## Calculation results for crystals that contain potassium, effective electron mass and minimum direct gap

Calculations with optB86b-vdW in VASP gave the effective electron mass and minimum direct gap of 6 crystals that contain potassium. These values are collected in the table. The crystal structures were relaxed beforehand with PBEsol.

```
crystal            electron mass (mₑ)  minimum direct gap (eV)
KLuCdH6 (P3m1)                    0.4                    1.492
KLuZnH6 (P3m1)                    0.4                    1.583
K3NaTe2O6 (P-3)                   1.2                    3.865
KLaSn2O6 (P4/mmm)                 0.2                    2.198
KLuMgH6 (P3m1)                    0.5                    2.405
K4PCl (P-6m2)                     0.2                    0.538
```

The minimum direct gap tends to follow the effective electron mass. It is mostly larger where the effective electron mass is larger. KLuCdH6 is an exception. Its effective electron mass is larger than that of KLaSn2O6, 0.4 mₑ against 0.2 mₑ. Yet its minimum direct gap is smaller, 1.492 eV against 2.198 eV.